### Table of mean nearest-neighbour distance and density for crystals of space group Pm that contain germanium

We look at 12 crystals of space group Pm that contain germanium. The table gives their mean nearest-neighbour distance and density. The values were calculated in UPET 0.3.1 with PET-OMat-S. Note the mean atomic mass column. It is taken from the formula, not from the calculations.

\begin{tabular}{lrrr}
\hline
crystal & mean nearest-neighbour distance (Å) & mean atomic mass (u) & density (g/cm³) \\
\hline
Si6GeC5 & 1.8804 & 25.1 & 3.3 \\
Si3Ge3N8 & 1.7715 & 29.6 & 4.2 \\
CoNi3Si2Ge2 & 2.3106 & 54.6 & 7.1 \\
Co3NiSiGe & 2.3400 & 56.0 & 8.3 \\
Co2Pd2Si3Ge & 2.3381 & 60.9 & 7.4 \\
Ti4GeSn2C & 2.4230 & 64.2 & 5.5 \\
Ni5Pd3Si2Ge6 & 2.4017 & 69.0 & 7.9 \\
AlFe3Mo3Ge & 2.5889 & 69.4 & 8.3 \\
NiPd2PtSi3Ge & 2.4088 & 77.9 & 8.7 \\
CoPtSiGe & 2.3864 & 88.7 & 10.2 \\
CoPd4PtSiGe2 & 2.4493 & 94.8 & 10.6 \\
Pd2Pt2Si3Ge & 2.4519 & 95.0 & 10.1 \\
\hline
\end{tabular}

Crystals with a higher mean atomic mass mostly have a larger mean nearest-neighbour distance as well. The trend has exceptions. One is CoPtSiGe. Its mean atomic mass is 88.7 u, above the 64.2 u of Ti4GeSn2C. But its mean nearest-neighbour distance, 2.3864 Å, is smaller than the 2.4230 Å of Ti4GeSn2C. Compare CoPd4PtSiGe2 and AlFe3Mo3Ge as well. The mean atomic mass is 94.8 u for CoPd4PtSiGe2 and 69.4 u for AlFe3Mo3Ge. The higher mean atomic mass thus belongs to CoPd4PtSiGe2. Even so, the mean nearest-neighbour distance of CoPd4PtSiGe2 (2.4493 Å) is smaller than that of AlFe3Mo3Ge (2.5889 Å). AlFe3Mo3Ge has the largest mean nearest-neighbour distance in the table, 2.5889 Å. The smallest mean nearest-neighbour distance belongs to Si3Ge3N8, with 1.7715 Å. Whether all of these crystals can be made is not shown by calculations of this kind. Some exist only on paper.